Crystals of space group I-4, density, formation energy and volume per atom

For 10 crystals of space group I-4 I calculated the density, formation energy and volume per atom with rev-vdW-DF2, running the calculations in CP2K 2026.2. The table lists the results. The mean atomic mass follows from the chemical formula alone, so it is not a computed result.

```
crystal     density (g/cm³)  formation energy (eV/atom)  mean atomic mass (u)  volume per atom (Å³)
ZnIn2Te4                5.5                       −0.45                   115                  34.6
GaIn2BAs4               5.4                       −0.08                    76                  23.4
ZnCdSn2As4              5.3                       −0.11                    89                  28.0
ZnIn2Se4                5.3                       −0.56                    87                  27.6
AlGaIn2As4              4.9                       −0.30                    78                  26.4
ZnAlInSe4               4.8                       −0.70                    75                  25.8
Cu2ZnSnS4               4.5                       −0.54                    55                  20.5
Mg2SiSnAs4              3.9                       −0.27                    62                  26.4
Si5GeN8                 3.8                       −0.95                    23                  10.1
Si5GeC4                 3.5                        0.06                    26                  12.2
```

As a rule, the mean atomic mass is higher where the volume per atom is larger, though not in every case. Mg2SiSnAs4 has a larger volume per atom than GaIn2BAs4 (26.4 Å³ against 23.4 Å³), yet its mean atomic mass is lower (62 u against 76 u). The 3 crystals that contain silicon have a mean volume per atom of 16.2 Å³, the others one of 26.6 Å³.